# Films that contain ruthenium: density of states near the Fermi level and work function

This entry holds the density of states near the Fermi level and work function of 8 films that contain ruthenium, as calculated with r2SCAN+rVV10 in VASP 6.6.1. The crystal structures had been relaxed with PBE before these calculations.

| crystal | crystal structure | film | DOS within 0.2 eV of the Fermi level (states/eV per atom) | work function (eV) |
|---|---|---|---|---|
| RhRuO4(001) | P2_1/c | 5.1 Å | 0.43 | 5.539 |
| RuW2Mo2(100) | – | 13 Å, Ru at the surface | 0.85 | 4.660 |
| TiRu(110) | CsCl type | 13.1 Å | 0.58 | 4.605 |
| Al4RuMo(100) | Cmmm | 4.5 Å | 0.81 | 4.512 |
| ScTaRu2Si2(100) | Pmn2_1 | 8.0 Å | 0.67 | 4.475 |
| RuMoP(10-10) | P-62m | 10.5 Å | 0.85 | 4.142 |
| MgRuN2(11-20) | R3m | 4.9 Å | 0.78 | 4.123 |
| BaCuRuAs2(100) | I-4m2 | 8.3 Å | 0.57 | 3.628 |

Sorting by work function does not bring the densities of states near the Fermi level into any recognisable order. RuW2Mo2(100) and TiRu(110) are almost equal in work function, at 4.660 eV and 4.605 eV, but clearly apart in density of states near the Fermi level, at 0.85 states/eV per atom and 0.58 states/eV per atom.